Here we look at 15 crystals that contain hydrogen. The table shows their minimum direct gaps. We calculated these values with r2SCAN, using Quantum ESPRESSO. All structures had been relaxed in advance. That relaxation used PBEsol, a different method. The average atomic mass is given for reference. It follows from the formula of each crystal.

| crystal | structure | minimum direct gap (eV) | mean atomic mass (u) |
|---|---|---|---|
| BeH2 | P3_121 | 6.378 | 3.68 |
| NaLiH2 | P4/mmm | 4.591 | 7.99 |
| KHS | P2_1/m | 3.890 | 24.06 |
| RbAlH8N4 | P4/n | 3.808 | 12.61 |
| Mg2OsH6 | Fm-3m | 3.782 | 27.21 |
| Mg2RuH6 | Fm-3m | 3.465 | 17.30 |
| Ca2RuH6 | Fm-3m | 2.853 | 20.81 |
| Sr2RuH6 | Fm-3m | 2.643 | 31.37 |
| Ba2OsH6 | Fm-3m | 2.558 | 52.33 |
| Ba2RuH6 | Fm-3m | 2.429 | 42.42 |
| LiAg3H4F8 | R-3m | 2.338 | 30.41 |
| LiAgH2O2 | Pm | 1.968 | 24.80 |
| Ca2FeH6 | Fm-3m | 1.845 | 15.78 |
| Sr3ReH7 | P6_3/mmc | 1.108 | 41.47 |
| LiAuH2S2 | Pm | 0.960 | 45.01 |

Which crystal has the largest minimum direct gap? The answer is BeH2, with 6.378 eV. The smallest minimum direct gap is found for LiAuH2S2, with 0.960 eV. Now compare the mean atomic mass with the minimum direct gap. Crystals with a higher mean atomic mass mostly have a smaller minimum direct gap. This is a tendency, not a strict rule. Not every crystal follows this trend. Compare Mg2OsH6 with Ca2FeH6. Mg2OsH6 has the higher mean atomic mass of the two, 27.21 u against 15.78 u. Yet its minimum direct gap is larger, 3.782 eV against 1.845 eV. Follow the minimum direct gap along Mg2RuH6 3.465 eV, Ca2RuH6 2.853 eV, Sr2RuH6 2.643 eV, Ba2RuH6 2.429 eV. It decreases each time the changing element moves one row down its group.